Here are 15 crystals of three elements with their volume per atom and density. The values come from rigid-ion Morse calculations run in LAMMPS 22 Jul 2025. Mean atomic mass comes from the formula alone, not from the calculations.

```
crystal  structure  mean atomic mass (u)  volume per atom (Å³)  density (g/cm³)
CoNi5O6      P-3m1                    37                   9.2             6.71
Zr3GeO8       Amm2                    40                  10.8             6.07
Zr3TiO8       Pmmm                    37                  10.8             5.77
Zr3TiO8      Pm-3m                    37                  10.8             5.76
MgZnO2        R-3m                    30                   9.3             5.44
Ba2SiO4       Pnma                    52                  16.5             5.27
TiZnO3         R-3                    32                  10.4             5.17
Mg3ZnO4       Imma                    25                   9.4             4.46
Mg6ZnO7       R-3m                    23                   9.5             4.05
Mg2ZnO3       P3m1                    27                  11.9             3.76
SrAl4O7       C2/c                    26                  12.5             3.40
SiGe3O8      P-4m2                    31                  19.8             2.61
SiGeO4      P6_3mc                    27                  18.9             2.42
SiGeO4        Fmmm                    27                  19.6             2.33
Ti3GeO8         C2                    29                  22.6             2.10
```

On the whole, volume per atom goes down as density goes up: where the density is higher, the volume per atom tends to be smaller. Compare Zr3GeO8 and Mg3ZnO4: Zr3GeO8 has a density of 6.07 g/cm³ and Mg3ZnO4 one of 4.46 g/cm³, so Zr3GeO8 has the higher density. Its volume per atom is larger, though: 10.8 Å³ for Zr3GeO8, 9.4 Å³ for Mg3ZnO4. The atoms of Zr3GeO8 are heavier on average than those of Mg3ZnO4 (40 u against 25 u). That alone makes Zr3GeO8 the denser crystal, even though its volume per atom is larger, because density is mean atomic mass over volume per atom. The same thing happens with Zr3TiO8 (Pmmm) and Mg6ZnO7. With 5.77 g/cm³, Zr3TiO8 (Pmmm) has the higher density (against 4.05 g/cm³ for Mg6ZnO7), but its volume per atom is larger: 10.8 Å³ against 9.5 Å³. Zr3TiO8 (Pmmm) comes out denser than Mg6ZnO7 despite its larger volume per atom. This follows from the mean atomic mass: 37 u for Zr3TiO8 (Pmmm), 23 u for Mg6ZnO7. With density equal to mass over volume per atom, the heavier atoms win. A similar density doesn't mean a similar volume per atom. Ba2SiO4 has 5.27 g/cm³ and TiZnO3 has 5.17 g/cm³, but their volume per atom comes out at 16.5 Å³ and 10.4 Å³. The volume per atom runs from 9.2 Å³ for CoNi5O6 up to 22.6 Å³ for Ti3GeO8. Mean volume per atom: 18.3 Å³ for the 5 crystals that contain germanium, 11.0 Å³ for all others.